The table below gives the density, volume per atom and maximum zone-centre phonon frequency without LO shift for 10 crystals that contain ruthenium. All values were obtained from PET-OMat-S calculations carried out in UPET 0.3.1.

| crystal | structure | density (g/cm³) | volume per atom (Å³) | max. phonon at Γ, no LO shift (cm⁻¹) |
|---|---|---|---|---|
| Ta2RuRe | Heusler | 16.6 | 16.2 | 180.44 |
| NbGaRhRu | P4mm | 10.1 | 15.1 | 236.44 |
| NiIrRuGe | P4mm | 13.2 | 13.4 | 245.72 |
| Ni2PtRuGe4 | Pm | 9.7 | 15.0 | 258.10 |
| Hf2NiRuSi2 | R-3m | 9.1 | 17.4 | 287.16 |
| CoNiRuSi6 | Imm2 | 5.2 | 13.8 | 362.74 |
| PtIr2RuSi8 | Pmm2 | 8.0 | 15.7 | 374.83 |
| Ta2Al3Ru3 | Pmmm | 10.2 | 15.2 | 386.97 |
| Al5CoNi2Ru | Pmm2 | 5.1 | 15.0 | 395.53 |
| CoRuSi2 | P4mm | 7.2 | 12.4 | 409.00 |

In general, the maximum zone-centre phonon frequency without LO shift decreases as the density increases, so that a higher density mostly goes with a lower maximum zone-centre phonon frequency without LO shift. This trend is not without exceptions. Ta2Al3Ru3 has a higher density than Hf2NiRuSi2 (10.2 g/cm³ against 9.1 g/cm³), yet its maximum zone-centre phonon frequency without LO shift is higher (386.97 cm⁻¹ against 287.16 cm⁻¹). For the 3 crystals that contain cobalt, we obtain a mean maximum zone-centre phonon frequency without LO shift of 389.09 cm⁻¹, while the rest average 281.38 cm⁻¹.